Table of net spin moments per atom, crystals that contain copper

Calculated net spin moments per atom for 19 crystals that contain copper follow. Method: r2SCAN, program: VASP. All structures were relaxed with PBEsol before these calculations. Atomic masses were taken from the formulas. They are not calculation output.

```
crystal              net moment per atom (μB)  mean atomic mass (u)
FeCoCu (P3m1)                           1.453                    59
Fe2Co2Ni7Cu (P-4m2)                     1.193                    59
Co2NiCu (P2/m)                          1.052                    60
CrCuS2 (R3m)                            0.750                    45
CoNi2Cu (C2/m)                          0.749                    60
Co3NiCu4 (Pm)                           0.742                    61
CoCuPd (P-3m1)                          0.712                    76
MnAl2Cu (P4/mmm)                        0.664                    43
Cr4FeCuS8 (F-43m)                       0.501                    42
MgCu6O7 (C2/m)                          0.266                    37
CoCu6Pt (P4/mmm)                        0.213                    79
Mg2CdCuO4 (Pm)                          0.125                    36
Ba2CuWO6 (Fm-3m)                        0.100                    62
Sr2CuTeO6 (Fm-3m)                       0.100                    46
CdCu2SnO4 (P-3m1)                       0.075                    53
CoCu2SnS4 (Fmm2)                        0.000                    54
MnCuSb (I-4m2)                          0.000                    80
MnAlCuSn (P4mm)                         0.000                    66
CoCuAg (P3m1)                           0.000                    77
```

In this set, mean atomic mass does not follow net spin moment per atom in any clear way.